### Computed volume per atom and band gap for crystals that contain scandium

Using PBEsol as implemented in the unnamed plane-wave code, we obtain the volume per atom and band gap of 8 crystals that contain scandium, shown in the table. Band gaps calculated with PBEsol are usually smaller than measured ones.

```
crystal      structure  volume per atom (Å³)  band gap (eV)
Sc3Al         P6_3/mmc                 20.96            0.0
ScAl3           I4/mmm                 17.40            0.0
ScAl3             Amm2                 16.87            0.0
ScIr3       Cu3Au type                 14.80            0.0
ScBiO3             R3c                 13.48            3.1
ScAl3N4             P1                 11.21            3.4
Sc5Al11N16          P1                 11.52            3.4
ScAl2N3             Cm                 11.62            3.5
```

The data show a broad trend in which the band gap is smaller where the volume per atom is larger. ScAl2N3 departs from this trend: its volume per atom is larger than that of ScAl3N4 (11.62 Å³ against 11.21 Å³), yet its band gap is larger (3.5 eV against 3.4 eV). The volume per atom ranges from 11.21 Å³ for ScAl3N4 to 20.96 Å³ for Sc3Al. Averaged over the 3 crystals that contain nitrogen, the volume per atom is 11.45 Å³, compared with 16.70 Å³ for the rest.